**Table of band gap and mean nearest-neighbour distance for crystals that contain oxygen**

In this round I calculated band gap and mean nearest-neighbour distance for 6 crystals that contain oxygen using SIESTA with vdW-DF-C09, and I list the values here.

| crystal | structure | band gap (eV) | mean nearest-neighbour distance (Å) |
|---|---|---|---|
| LaTaO4 | P2/c | 3.82 | 2.0088 |
| La2O3 | P-3m1 | 3.80 | 2.4257 |
| TaNb2PO10 | Pm | 1.19 | 1.7776 |
| HfTi2WO8 | Pm | 0.00 | 1.9685 |
| KScNb2O6 | I-42m | 0.00 | 2.1031 |
| KYNb2O6 | I-42m | 0.00 | 2.1194 |

Although LaTaO4 (3.82 eV) and La2O3 (3.80 eV) are nearly equal in band gap, they differ clearly in mean nearest-neighbour distance, with 2.0088 Å and 2.4257 Å respectively. The values of mean nearest-neighbour distance do not follow the band gap in any obvious way. These results do not establish that all of the crystals can be made. Some of them exist so far only on paper.